Listed below are the calculated minimum direct gap, ionisation energy and electron affinity of 19 films that contain germanium. All values come from r2SCAN calculations carried out in VASP 6.6.1. The crystal structures had been relaxed with PBEsol before these calculations.

```
crystal          crystal structure             film  minimum direct gap (eV)  ionisation energy (eV)  electron affinity (eV)
Si3GeSn2(010)                 Imm2  8.3 Å, H-capped                    0.884                    4.55                    3.66
GeSnTe2(010)                    Cm            8.6 Å                    0.710                    4.57                    3.96
SiGeSn(100)                   Imm2  6.2 Å, H-capped                    1.458                    4.76                    3.31
Ge3C(11-20)                    R3m            3.6 Å                    0.852                    4.80                    4.19
Ge3Sn(010)                  P2_1/m  8.2 Å, H-capped                    1.435                    4.82                    3.43
GeSn(11-20)               wurtzite  8.6 Å, H-capped                    1.454                    4.83                    3.38
GeTe(11-20)                    R3m            6.2 Å                    0.777                    4.86                    4.30
Ge7C(11-20)                   P3m1            3.8 Å                    0.585                    4.92                    4.40
Si3Ge(11-20)                  P3m1  7.7 Å, H-capped                    2.316                    5.00                    3.07
Si3Ge2Sn(11-20)               P3m1  4.0 Å, H-capped                    2.328                    5.15                    2.82
GeSnN2(010)                   Ima2            3.8 Å                    1.403                    5.17                    4.03
Si2GeSn(11-20)                P3m1  6.1 Å, H-capped                    2.652                    5.24                    3.13
MgGeAs2(110)                 I-42d            6.3 Å                    0.611                    5.33                    4.72
GeSe2(110)                   I-42d            6.1 Å                    1.657                    5.91                    4.30
TiGeO4(001)                P-42_1m           17.6 Å                    1.983                    6.01                    4.03
MgGeO3(0001)                   R-3            9.2 Å                    4.668                    6.15                    1.60
GeS2(110)                    I-42d            9.8 Å                    2.316                    6.91                    4.59
GeO2(100)                 P4_12_12            9.9 Å                    3.859                    8.71                    4.85
SiGeO4(010)                 Pmn2_1           17.3 Å                    3.774                    8.81                    5.03
```

In most cases, the crystals with a higher ionisation energy are also those with a larger minimum direct gap. One exception concerns MgGeAs2(110) and SiGeSn(100). The ionisation energy is higher for MgGeAs2(110) (5.33 eV) than for SiGeSn(100) (4.76 eV), while the minimum direct gap of MgGeAs2(110), at 0.611 eV, is smaller than that of SiGeSn(100), at 1.458 eV. The tendency is also not followed by Ge7C(11-20) relative to Si3GeSn2(010). At 4.92 eV, the ionisation energy of Ge7C(11-20) is higher than that of Si3GeSn2(010) (4.55 eV), whereas the minimum direct gap of Ge7C(11-20), at 0.585 eV, is smaller than that of Si3GeSn2(010), at 0.884 eV. The mean ionisation energy is 7.42 eV for the 4 crystals that contain oxygen and 5.12 eV for the others.